For 8 crystals with the fcc structure, the lattice parameter a and longitudinal speed of sound given here were obtained from calculations with SevenNet-0, performed in SevenNet 0.13.0.

| crystal | a (Å) | longitudinal speed of sound (km/s) |
|---|---|---|
| Au | 4.17 | 2.840 |
| Ag | 4.17 | 3.364 |
| Pt | 3.98 | 3.907 |
| Ir | 3.88 | 4.291 |
| Cu | 3.61 | 4.649 |
| Co | 3.52 | 4.698 |
| Rh | 3.85 | 5.298 |
| Ni | 3.50 | 6.095 |

The values of the longitudinal speed of sound span the interval between 2.840 km/s, found for Au, and 6.095 km/s, found for Ni. Crystals with a larger lattice parameter a generally have a lower longitudinal speed of sound, although the relation is not strict. One deviation concerns Rh and Cu. The lattice parameter a is larger for Rh, at 3.85 Å against 3.61 Å, but the longitudinal speed of sound of Rh, 5.298 km/s, is higher than that of Cu, 4.649 km/s. With lattice parameters a of 3.52 Å and 3.50 Å, Co and Ni are nearly alike in this respect. Their longitudinal speeds of sound, however, are 4.698 km/s and 6.095 km/s respectively.